# Table of extinction coefficient at 193 nm, refractive index at 589 nm and median optical transition energy for crystals of three elements

Here are 8 crystals of three elements. For each one we give the extinction coefficient at 193 nm, refractive index at 589 nm and median optical transition energy, calculated with r2SCAN (shifted to the G0W0@r2SCAN gap) in VASP.

```
crystal         structure  extinction coefficient at 193 nm  refractive index at 589 nm  median optical transition energy (eV)
CsCdF3   cubic perovskite                              0.00                       1.506                                  16.34
Si5SnN8                Pm                              0.20                       1.971                                  11.64
Li3NbO4             I-43m                              0.03                       1.931                                  11.08
Mn3TeO6               R-3                              0.32                       1.989                                  10.40
VTlF8                Amm2                              0.77                       1.702                                   9.27
SrBi2O6             P-31m                              0.53                       2.045                                   9.00
W3MoO12              I4mm                              1.21                       2.966                                   5.37
MgGeP2              I-42d                              2.59                       3.157                                   5.24
```

Crystals with a higher refractive index at 589 nm tend to have a lower median optical transition energy. Si5SnN8 and VTlF8 break the pattern. Si5SnN8 has the higher refractive index at 589 nm, at 1.971 against 1.702. Its median optical transition energy, 11.64 eV, is higher than the 9.27 eV of VTlF8. The highest refractive index at 589 nm belongs to MgGeP2 (3.157). The lowest refractive index at 589 nm belongs to CsCdF3 (1.506).